**Change in volume per atom and distance to the site's neighbours of germanium-doped crystals**

We consider 9 germanium-doped crystals. Their change in volume per atom and distance to the site's neighbours were calculated at the CHGNet 0.3.0 level with the chgnet package and are listed in the table.

```
crystal      crystal structure                      defect  change in volume (%)  mean distance to neighbours (Å)
AlIn3As4                 P-43m  Ge-doped, cell of 32 atoms                -0.245                           2.5939
AlGa2InSb3P                 Pm  Ge-doped, cell of 32 atoms                 0.231                           2.5579
BP                 zinc blende  Ge-doped, cell of 32 atoms                 0.927                           2.0913
GaN                   wurtzite  Ge-doped, cell of 36 atoms                 4.529                           2.3199
Al3Ga2As5                  R3m  Ge-doped, cell of 30 atoms                 0.411                           2.5184
B2SbAs                     R3m  Ge-doped, cell of 32 atoms                 3.643                           2.5110
Ga2In4Sb3P3               Pmm2  Ge-doped, cell of 24 atoms                -1.747                           2.6770
MnGaCo2                Heusler  Ge-doped, cell of 32 atoms                 0.067                           2.4593
Si3N4                     P31c  Ge-doped, cell of 28 atoms                 1.675                           1.8313
```

A larger distance to the site's neighbours is mostly accompanied by a smaller change in volume per atom in this set, though not in every case. Compared with Ge-doped Si3N4, Ge-doped GaN has a larger distance to the site's neighbours (2.3199 Å versus 1.8313 Å) but a change in volume per atom that is larger (4.529 % versus 1.675 %), contrary to the general tendency. A similar distance to the site's neighbours does not imply a similar change in volume per atom, as Ge-doped Al3Ga2As5 and Ge-doped B2SbAs show: 2.5184 Å and 2.5110 Å in distance to the site's neighbours, but 0.411 % and 3.643 % in change in volume per atom.